## Density and volume per atom for a set of crystals that contain phosphorus

Here we consider 11 crystals that contain phosphorus and report their density and volume per atom, which were calculated at the PET-OMat-S level with UPET. The mean atomic mass is not a result of the calculations but follows directly from the chemical formula.

| crystal | structure | mean atomic mass (u) | density (g/cm³) | volume per atom (Å³) |
|---|---|---|---|---|
| Li14P2N6O3 | P-3 | 11.65 | 2.15 | 9.0 |
| LiPSO | P3m1 | 21.49 | 2.68 | 13.3 |
| Ga8AsP7 | F-43m | 53.10 | 4.16 | 21.2 |
| Ba3CdP2O | P4/mmm | 86.05 | 4.30 | 33.2 |
| Al2SbP | R-3m | 51.67 | 4.33 | 19.8 |
| ZnIn2SnP4 | Amm2 | 67.20 | 4.49 | 24.9 |
| B3SbAsP | Cm | 43.35 | 4.97 | 14.5 |
| Ga2In2As3P | Fmm2 | 78.10 | 5.02 | 25.8 |
| In2SbP | R3m | 95.59 | 5.06 | 31.4 |
| In5BSbAs4P | Pm | 86.44 | 5.29 | 27.1 |
| In3AsP2 | P4mm | 80.22 | 5.79 | 23.0 |

- On the whole, the volume per atom is larger where the mean atomic mass is higher, although the trend is not strict.
- An example of an exception is provided by In2SbP and Ba3CdP2O. The mean atomic mass is higher for In2SbP (95.59 u) than for Ba3CdP2O (86.05 u), but the volume per atom is smaller for In2SbP, at 31.4 Å³ against 33.2 Å³.
- The volume per atom ranges from 9.0 Å³ for Li14P2N6O3 to 33.2 Å³ for Ba3CdP2O.